GPAW was used with PBE for all entries. The table holds volume per atom and density of states near the Fermi level. It covers 7 crystals of space group Cm.

| crystal | volume per atom (Å³) | DOS within 0.2 eV of the Fermi level (states/eV per atom) |
|---|---|---|
| TaWCN | 10.762 | 0.10 |
| Cu3AgPt | 14.005 | 0.34 |
| ZrHf2TiN4 | 11.369 | 0.38 |
| WMo4As3P2 | 15.659 | 0.46 |
| TiMoSnTe6 | 28.712 | 0.54 |
| VCrH | 9.050 | 0.61 |
| CoRu3Mo2 | 13.896 | 1.05 |

There is no clear trend between the volume per atom and the density of states near the Fermi level. High and low values are mixed. Averages help here. The 3 crystals that contain molybdenum reach a mean volume per atom of 19.422 Å³. The rest give a mean of 11.296 Å³.